Films that contain phosphorus: electron affinity, surface energy, band gap and mean nearest-neighbour distance

For 9 films that contain phosphorus, the electron affinity, surface energy, band gap and mean nearest-neighbour distance were computed at the PBEsol level in Quantum ESPRESSO 7.5 and are listed here.

```
crystal            crystal structure    film  electron affinity (eV)  surface energy (J/m²)  band gap (eV)  mean nearest-neighbour distance (Å)
Al2Ga3P4N(11-20)                 R3m   5.6 Å                     4.9                   0.85            0.5                                2.192
Al6SbAs3P2(10-10)               P31m   6.0 Å                     4.5                   0.82            0.8                                2.387
B2PN(11-20)                     P3m1   5.8 Å                     4.5                  −0.16            0.8                                1.568
In2SbP(11-20)                   P3m1   6.6 Å                     4.4                   0.44            0.6                                2.599
AlInAsP(11-20)                   R3m  10.2 Å                     4.4                   0.69            0.9                                2.430
Ga3AsP2(100)                    Imm2   3.9 Å                     3.8                   0.65            1.7                                2.310
Ga3InP4(010)                      Cm   3.9 Å                     3.8                   0.64            1.8                                2.314
MgZn2P2(11-20)                 P-3m1   7.8 Å                     3.7                   0.87            0.9                                2.424
Mg3P2(111)                     Pn-3m  10.4 Å                     3.0                   0.46            1.3                                2.535
```

The largest band gap in the table was found for Ga3InP4(010), at 1.8 eV. The smallest band gap was that of Al2Ga3P4N(11-20), at 0.5 eV. In most cases, the crystals with the larger band gap showed the smaller electron affinity. An exception to this was found in Ga3InP4(010) compared with Mg3P2(111): 1.8 eV against 1.3 eV for the band gap, which is larger for Ga3InP4(010), but 3.8 eV against 3.0 eV for the electron affinity, which is larger for Ga3InP4(010). We split the table into the 3 crystals that contain gallium and the rest. Their mean band gaps were 1.3 eV and 0.9 eV.